## Calculated values of effective electron mass and volume per atom for crystals of space group P2_1/c

The table reports effective electron mass and volume per atom for 6 crystals of space group P2_1/c. These values were not measured but calculated, with r2SCAN in the unnamed plane-wave code.

```
crystal  electron mass (mₑ)  volume per atom (Å³)
SnO2                  0.247                 13.88
NaSb                  0.301                 29.83
GeO2                  0.414                 14.07
SiO2                  0.511                 12.83
Li2SO4                0.631                 11.67
ZrTiO4                1.018                 11.58
```

Crystals with a larger volume per atom tend to have a smaller effective electron mass. An exception to this tendency is provided by NaSb and SnO2: NaSb has the larger volume per atom of the two (29.83 Å³ against 13.88 Å³), yet its effective electron mass (0.301 mₑ) is larger than that of SnO2 (0.247 mₑ).